For 7 films that contain silicon the table gives band gap, ionisation energy and electron affinity, each value calculated at the PBE+D3(BJ) level with GPAW 26.7.0. The geometries used here come from an earlier relaxation with PBEsol.

```
crystal,crystal structure,film,band gap (eV),ionisation energy (eV),electron affinity (eV)
SiGeO4(010),Cmmm,12.3 Å,2.368,7.76,5.39
Si3N4(0001),P6_3/m,5.8 Å,2.337,5.96,3.62
ZnSiN2(100),Pna2_1,10.5 Å,2.071,5.53,3.46
SiO2(110),C222_1,13.0 Å,1.708,6.43,4.73
Si2GeN4(010),P2_1/m,5.9 Å,1.692,6.17,4.48
SiGe2Sn(11-20),R3m,"8.2 Å, H-capped",1.122,4.43,3.31
CdSiP2(11-20),R3m,7.8 Å,0.527,5.14,4.62
```

The band gap and the ionisation energy go the same way on the whole, in that the larger the one, the higher the other, as a rule rather than without fail. The tendency does not hold for every pair. Si3N4(0001) has the larger band gap (2.337 eV against 1.708 eV for SiO2(110)), yet its ionisation energy of 5.96 eV is lower than that of SiO2(110), at 6.43 eV.

Comparing ZnSiN2(100) with Si2GeN4(010) gives another case that breaks the pattern, since ZnSiN2(100) has the larger band gap, 2.071 eV compared with 1.692 eV, and yet its ionisation energy of 5.53 eV is lower than the 6.17 eV of Si2GeN4(010). Of the crystals here, 3 contain nitrogen. Their mean band gap is 2.033 eV, against 1.431 eV for the others. SiGeO4(010) comes out with the largest band gap in the table, 2.368 eV, while CdSiP2(11-20) has the smallest, 0.527 eV.